The density and mean nearest-neighbour distance shown below were not measured but calculated, with PBEsol in VASP, for 10 crystals of space group Cmcm. One column needs no calculation at all: the mean atomic mass comes straight from the formula of each crystal.

<table>
<tr><th>crystal</th><th>mean atomic mass (u)</th><th>density (g/cm³)</th><th>mean nearest-neighbour distance (Å)</th></tr>
<tr><td>NaHg</td><td>112</td><td>7.5</td><td>3.0629</td></tr>
<tr><td>RbAuS</td><td>105</td><td>5.9</td><td>2.6490</td></tr>
<tr><td>MgSn2O5</td><td>43</td><td>5.4</td><td>2.0219</td></tr>
<tr><td>Al6Re</td><td>50</td><td>5.1</td><td>2.5716</td></tr>
<tr><td>BaFe2S3</td><td>58</td><td>5.0</td><td>2.3117</td></tr>
<tr><td>ScZrBC2</td><td>34</td><td>4.9</td><td>1.7926</td></tr>
<tr><td>TaNbO5</td><td>51</td><td>4.5</td><td>1.9035</td></tr>
<tr><td>Rb2LiTe3</td><td>93</td><td>3.8</td><td>3.1165</td></tr>
<tr><td>Na2Si2Se5</td><td>55</td><td>3.5</td><td>2.4189</td></tr>
<tr><td>ScB2P3</td><td>27</td><td>3.2</td><td>1.9557</td></tr>
</table>

If we sort the table by mean nearest-neighbour distance, Rb2LiTe3 comes out on top with 3.1165 Å, and ScZrBC2 sits at the bottom with 1.7926 Å. The mean nearest-neighbour distance and the mean atomic mass generally go up together here: where the mean nearest-neighbour distance is larger, the mean atomic mass is usually higher too. An exception can be found in MgSn2O5 and TaNbO5. With 2.0219 Å, MgSn2O5 has a larger mean nearest-neighbour distance than TaNbO5 with 1.9035 Å, yet its mean atomic mass (43 u) is lower than the mean atomic mass of TaNbO5 (51 u).